We calculated the surface energy and band gap of 14 films with (11-20) faces with PBEsol, using Quantum ESPRESSO 7.5, and list them in the table.

```
crystal,crystal structure,film,surface energy (J/m²),band gap (eV)
CdPbS2(11-20),R-3m,4.0 Å,0.3,1.957
AlGa2SbAs2(11-20),P3m1,4.1 Å,0.5,1.492
Mg3ZnSe4(11-20),R-3m,7.6 Å,0.6,1.259
AlH3(11-20),R-3c,8.8 Å,0.7,2.078
MgTiBi2O6(11-20),R-3,11.3 Å,0.9,1.969
AlAg(11-20),WC type,7.3 Å,1.0,0.000
Y3Si2I(11-20),P-3m1,4.1 Å,1.1,0.389
Ag(11-20),R-3m,4.3 Å,1.2,0.000
MgZnO2(11-20),R3m,9.7 Å,1.2,1.895
CoNiO2(11-20),R-3m,4.2 Å,1.6,0.000
SiC(11-20),NiAs type,5.7 Å,1.9,0.000
NbP(11-20),WC type,11.5 Å,2.6,0.000
Ti4CN3(11-20),R-3m,6.0 Å,3.3,0.000
IrRu(11-20),R-3m,5.4 Å,3.4,0.000
```

Of the crystals in the table, IrRu(11-20) has the highest surface energy, at 3.4 J/m², while CdPbS2(11-20) has the lowest, at 0.3 J/m². On the whole, the surface energy is lower where the band gap is larger, although the rule is not strict. MgTiBi2O6(11-20) and AlGa2SbAs2(11-20) provide a counterexample. The band gap of MgTiBi2O6(11-20) is larger (1.969 eV against 1.492 eV), but the surface energy of MgTiBi2O6(11-20) is higher (0.9 J/m² against 0.5 J/m²). If we separate the 3 crystals that contain aluminium from the rest, their mean surface energy is 0.7 J/m², compared with 1.6 J/m² for the rest.